The table below lists the effective electron mass and band gap of 11 crystals that contain oxygen, all calculated with LDA in VASP 6.6.1. These calculations start from structures that had already been relaxed with PBEsol.

| crystal | structure | electron mass (mₑ) | band gap (eV) |
|---|---|---|---|
| Na2HfZnO4 | C2/m | 0.366 | 2.9 |
| Sr4GeSnO8 | C2/m | 0.376 | 2.8 |
| Pb2Sb3AsO12 | P312 | 0.395 | 1.9 |
| Si3GeO8 | C2 | 0.584 | 4.5 |
| ScTaO4 | Pmn2_1 | 0.858 | 4.0 |
| BaZrAl2O6 | R32 | 1.145 | 3.1 |
| LaYTa2O8 | C2 | 1.299 | 3.9 |
| ScAlSi2O7 | C2 | 1.545 | 4.6 |
| Hf2CO6 | C2 | 1.587 | 3.9 |
| Ba2HfTiO6 | Pmm2 | 1.611 | 2.3 |
| Y4S5O | P2_12_12 | 2.117 | 2.1 |

The band gap ranges from 1.9 eV for Pb2Sb3AsO12 up to 4.6 eV for ScAlSi2O7. We could not find any clear connection between the band gap and the effective electron mass in these crystals.